Table of Poisson's ratio and Young's modulus: crystals of four elements

Below are Poisson's ratio and Young's modulus for 6 crystals of four elements. The values come from SevenNet-0 calculations run in SevenNet.

```
crystal             Poisson's ratio  Young's modulus (GPa)
Cu4SiSnO8 (C2/m)              0.381                   96.1
ZrHfMo2N4 (Pmm2)              0.363                  246.8
CaZnFe4O8 (R3m)               0.327                  139.2
HfTi2TaO8 (C2/m)              0.323                  215.4
BaSrNb2O6 (P4/mmm)            0.319                  183.4
SiGeSn2N4 (Pma2)              0.286                  114.7
```

ZrHfMo2N4 has the highest Young's modulus in the table, 246.8 GPa. Cu4SiSnO8 has the lowest, 96.1 GPa. Here the Young's modulus varies without a clear connection to the Poisson's ratio.